Using SIESTA, I obtained the maximum gap near the Fermi level and maximum atomic spin moment of 9 point defects in crystals that contain oxygen at the PBE level. These calculated values are listed in the table.

| crystal | crystal structure | defect | max. gap near the Fermi level (eV) | max. spin moment of an atom (μB) |
|---|---|---|---|---|
| MgZnSi2O6 | R3 | 12.5% Ga | 4.106 | 0.083 |
| ScGaO3 | R-3 | Zn-doped, cell of 40 atoms | 3.876 | 0.091 |
| Al3GaO6 | R-3 | Ga vacancy, cell of 39 atoms | 4.218 | 0.337 |
| Si2GeO6 | C2 | 4.17% H | 2.003 | 0.384 |
| Sr2ScVO6 | I4/m | Sc-on-Sr antisite, cell of 30 atoms | 1.511 | 0.562 |
| Li2NbSbO6 | R3 | Li-on-Nb antisite, cell of 40 atoms | 2.091 | 0.633 |
| RbNaH2O2 | Pm | P-doped, +1% biaxial strain in the (001) plane, cell of 36 atoms | 1.588 | 0.755 |
| Ga2O3 | C2/m | Ga vacancy (4-fold site), cell of 29 atoms | 1.662 | 0.802 |
| Ba2CaMoO6 | I4/m | Mo vacancy, cell of 39 atoms | 1.441 | 0.947 |

I observe a general tendency for the maximum atomic spin moment to be smaller in crystals whose maximum gap near the Fermi level is larger, with some exceptions. This does not hold for the Ga vacancy in Ga2O3 and the Sc-on-Sr antisite in Sr2ScVO6. Although the Ga vacancy in Ga2O3 has the larger maximum gap near the Fermi level (1.662 eV against 1.511 eV), its maximum atomic spin moment (0.802 μB) is larger than that of the Sc-on-Sr antisite in Sr2ScVO6 (0.562 μB). Of the crystals in the table, 3 contain gallium. Their maximum gap near the Fermi level averages 3.252 eV, against 2.123 eV for all others. I find the largest maximum gap near the Fermi level for the Ga vacancy in Al3GaO6 (4.218 eV) and the smallest maximum gap near the Fermi level for the Mo vacancy in Ba2CaMoO6 (1.441 eV).